We look at 10 films with (100) faces in this table. The density of states near the Fermi level, maximum atomic spin moment and work function were calculated with PBEsol, using GPAW.

```
crystal,crystal structure,film,DOS within 0.2 eV of the Fermi level (states/eV per atom),max. spin moment of an atom (μB),work function (eV)
Co3Pd2Ir(100),–,"8 Å, Ir at the surface",1.244,2.0,4.761
FeCo4(100),C2/m,10.7 Å,1.006,2.6,4.754
MnGaFeBi(100),Pmn2_1,4.1 Å,1.002,3.3,4.306
CaMnSi(100),P4/nmm,3.9 Å,0.899,2.9,2.759
Cr2SbAs(100),Pmn2_1,7.3 Å,0.730,2.9,4.597
FeP(100),Pnma,5.1 Å,0.705,1.3,5.100
MgMnGe(100),P4/nmm,9.6 Å,0.685,2.7,4.311
LiFeAs(100),P4/nmm,7.5 Å,0.618,1.9,4.158
CsCoCuS2(100),I-4m2,3.8 Å,0.600,0.8,4.039
MnAs(100),Pnma,10.8 Å,0.565,3.0,4.847
```

The density of states near the Fermi level spans a range from 0.565 states/eV per atom for MnAs(100) to 1.244 states/eV per atom for Co3Pd2Ir(100). In this table, the maximum atomic spin moment and the density of states near the Fermi level show no clear relation. The 3 crystals that contain arsenic have a mean density of states near the Fermi level of 0.638 states/eV per atom. For the others the mean is 0.877 states/eV per atom.